### Outward shift of the neighbours and maximum shift of a host atom computed for point defects in crystals that contain calcium

Below are calculated values of the outward shift of the neighbours and maximum shift of a host atom for 18 point defects in crystals that contain calcium, obtained with PET-MAD-S 1.6 in UPET 0.3.1.

```
crystal,crystal structure,defect,mean outward shift of neighbours (Å),max. shift of a host atom (Å)
CaZn2BiAs,P3m1,"Zn vacancy (4-fold site), cell of 29 atoms",-0.19,0.3
Ca3Ag3AsP2,P-6,"P vacancy (next to 6 Ag and 3 Ca), cell of 26 atoms",-0.08,0.1
CaNbPd6,P4/mmm,"Ca vacancy, cell of 31 atoms",-0.08,0.2
CaIn,I4/mmm,"In-on-Ca antisite (12-fold site), cell of 32 atoms",-0.06,0.1
CaZrPt6B,P4mm,"Ca vacancy, cell of 35 atoms",-0.04,0.2
CaAl2,cubic Laves,"Al-on-Ca antisite, cell of 24 atoms",-0.04,0.1
CaPd2Si2,I4/mmm,"Pd vacancy, cell of 24 atoms",-0.04,0.1
CaScPt4,F-43m,"Pt-on-Sc antisite, cell of 24 atoms",-0.02,0.2
CaZnO2,P3m1,"O vacancy (site 1 of 6), cell of 35 atoms",0.01,0.0
CaCuP,P6_3/mmc,"P vacancy, cell of 23 atoms",0.03,0.0
CaAg,Cmcm,"Ca vacancy, cell of 23 atoms",0.04,0.1
CaGa2P2,P6_3/mmc,"Ca vacancy, cell of 29 atoms",0.04,0.1
CaIn2,P6_3/mmc,"Ca-on-In antisite, cell of 36 atoms",0.05,0.1
CaPbB4C4,I422,"Pb-on-Ca antisite, cell of 40 atoms",0.06,0.1
CaLaCd2,Heusler,"La-on-Cd antisite, cell of 32 atoms",0.10,0.2
CaNi2,cubic Laves,"Ca-on-Ni antisite, cell of 24 atoms",0.11,0.1
Na4CaCS,P-6m2,"Ca vacancy, cell of 27 atoms",0.17,0.7
CaPd2As2,I4/mmm,"As-on-Pd antisite, cell of 25 atoms",0.23,0.3
```

The As-on-Pd antisite in CaPd2As2 stands out with the largest outward shift of the neighbours, 0.23 Å, whereas the smallest value, -0.19 Å, is found for the Zn vacancy in CaZn2BiAs. We see no clear connection between the outward shift of the neighbours and the maximum shift of a host atom among these crystals.